### Point defects in crystals that contain tin compared by defect formation energy, maximum shift of a host atom, gap between filled and empty levels and outward shift of the neighbours

The table below lists the defect formation energy, maximum shift of a host atom, gap between filled and empty levels and outward shift of the neighbours of 8 point defects in crystals that contain tin, all calculated with r2SCAN in the unnamed plane-wave code.

```
crystal     crystal structure                                                   defect  defect formation energy (eV)  max. shift of a host atom (Å)  gap between filled and empty levels (eV)  mean outward shift of neighbours (Å)
Zr2Sn2SeS7                 Cm      Zr vacancy (next to 5 S and 1 Se), cell of 23 atoms                           6.4                           0.80                                      0.97                                  −0.2
SiGe2SnO8                C2/m      O vacancy (next to 2 Ge and 1 Sn), cell of 35 atoms                           4.5                           0.52                                      2.92                                  −0.1
MgZnSn2O6                  R3                O vacancy (site 1 of 2), cell of 39 atoms                           4.3                           0.25                                      2.08                                   0.0
HfZn2SnO6                  R3        Sn-on-Zn antisite (site 2 of 2), cell of 40 atoms                           2.7                           0.31                                      1.82                                   0.3
SnPb6Se6S                 R3m               Pb vacancy (site 3 of 6), cell of 41 atoms                           2.0                           0.16                                      0.00                                   0.1
Cu2HgSnSe4              I-42m                      Sn-on-Se antisite, cell of 32 atoms                           1.7                           0.42                                      0.00                                   0.1
TiSn3SeS7                   –  Se-on-S antisite (site 3 of 5), sheet, cell of 36 atoms                           0.2                           0.04                                      0.80                                   0.0
Si2Ge3Sn                 P3m1        Ge-on-Sn antisite (site 1 of 2), cell of 48 atoms                          −0.3                           0.15                                      0.00                                  −0.1
```

The defect formation energy and the gap between filled and empty levels mostly go up together in this table: a higher defect formation energy usually comes with a larger gap between filled and empty levels. Not every crystal fits, though. The Zr vacancy in Zr2Sn2SeS7 has a higher defect formation energy than the O vacancy in MgZnSn2O6 (6.4 eV against 4.3 eV), yet a smaller gap between filled and empty levels (0.97 eV against 2.08 eV). If we split the table, the 3 crystals that contain oxygen come to a mean gap between filled and empty levels of 2.27 eV, against 0.35 eV for all others.

Each defect is neutral, and its energy assumes that atoms are exchanged with the pure elements.